Each row of the table is one of 12 crystals of space group Cmmm. The columns give the minimum optical phonon frequency, Debye temperature and Young's modulus from PET-OMat-S calculations. UPET 0.3.1 was used for all of them.

```
crystal      min. optical phonon at Γ (cm⁻¹)  elastic Debye temperature (K)  Young's modulus (GPa)
VWSi4                                  174.5                            613                  339.1
Ti8CN3                                 161.5                            712                  300.0
Ir2RuWO8                               158.8                            466                  256.4
VGeO4                                  134.3                            735                  299.8
Cr5Ni                                  105.2                            486                  215.4
TiMo3                                  101.2                            384                  195.8
CdCo6Hg2Si3                             77.5                            366                  177.5
YOs2ReSi2                              -45.2                            313                  183.1
Zr3VN4                                 -54.0                            629                  320.9
Mn3Co2NiGe6                            -79.2                            452                  207.2
SiTeO4                                -100.1                            599                  227.8
WMoO6                                 -285.8                            605                  259.8
```

A higher Debye temperature usually means a higher Young's modulus in this table. The link is a tendency, not an exact one. VGeO4 and VWSi4 do not fit the tendency. VGeO4 has a higher Debye temperature (735 K, against 613 K for VWSi4). Its Young's modulus is lower all the same (299.8 GPa, against 339.1 GPa). Negative values in the phonon table are not physical frequencies. They represent imaginary frequencies. An imaginary frequency tells us that the structure cannot remain stable as it is.